Using VASP, r2SCAN+rVV10 calculations were carried out for 15 crystals that contain strontium. The table holds their calculated minimum direct gap and mean nearest-neighbour distance. These calculations did not show whether all of these crystals can be made, and some exist only on paper.

| crystal | structure | minimum direct gap (eV) | mean nearest-neighbour distance (Å) |
|---|---|---|---|
| SrTiO3 | R3m | 2.64 | 2.0932 |
| Sr2ZrTiO6 | Pmm2 | 3.21 | 2.0959 |
| SrF2 | fluorite | 7.59 | 2.4999 |
| SrSnO3 | P6_3mc | 3.01 | 2.1592 |
| Sr2SO | P4/mmm | 2.56 | 2.8355 |
| SrCaZr2O6 | P4/mmm | 4.21 | 2.2266 |
| SrO | P4/nmm | 4.21 | 2.4524 |
| SrLi2Ta2O7 | I4/mmm | 3.09 | 2.0308 |
| BaSrTi2O6 | Fm-3m | 2.23 | 2.1371 |
| SrAl2B2O7 | R32 | 5.16 | 1.5462 |
| SrTi2PbO6 | Fm-3m | 2.35 | 2.1210 |
| Sr2TaBiO6 | Pmm2 | 2.51 | 2.0953 |
| SrAlSiH | P3m1 | 1.49 | 2.1082 |
| SrTiO3 | P4mm | 2.61 | 2.1018 |
| Sr2HfTiO6 | P4/mmm | 2.97 | 2.1409 |

Across the entries, the mean nearest-neighbour distance and the minimum direct gap varied without a clear pattern between them. For SrF2 the mean nearest-neighbour distance was 2.4999 Å and the minimum direct gap 7.59 eV. For SrO the mean nearest-neighbour distance was close, at 2.4524 Å, but the minimum direct gap was 4.21 eV.